For 7 films that contain oxygen, the surface energy, ionisation energy, band gap and mean nearest-neighbour distance were calculated with r2SCAN using the unnamed code, and the results are given below.

```
crystal           crystal structure    film  surface energy (J/m²)  ionisation energy (eV)  band gap (eV)  mean nearest-neighbour distance (Å)
RbReO4(001)                  I4_1/a   6.5 Å                   0.18                    7.73           4.80                                 1.92
ThZrTiO6(010)                    Cm   5.8 Å                   1.12                    6.28           3.68                                 1.95
Li3AlGa2O6(010)                  Cm   9.2 Å                   0.89                    6.24           2.48                                 1.78
SrSnO3(001)                    Pnma  11.4 Å                   1.41                    6.24           1.92                                 2.12
Mg2ZnCdO4(11-20)               P3m1   8.3 Å                   1.15                    5.70           1.91                                 1.95
SnO2(101)                    rutile  13.3 Å                   1.74                    7.49           1.30                                 2.03
AmRbO2F2(11-20)                R-3m   8.5 Å                   0.38                    3.91           0.67                                 2.17
```

The band gap is largest for RbReO4(001) (4.80 eV) and smallest for AmRbO2F2(11-20) (0.67 eV). Where the band gap is larger, the mean nearest-neighbour distance is mostly smaller. RbReO4(001) and Li3AlGa2O6(010) go against this tendency. The band gap of RbReO4(001) is larger (4.80 eV against 2.48 eV), yet its mean nearest-neighbour distance is larger: 1.92 Å against 1.78 Å.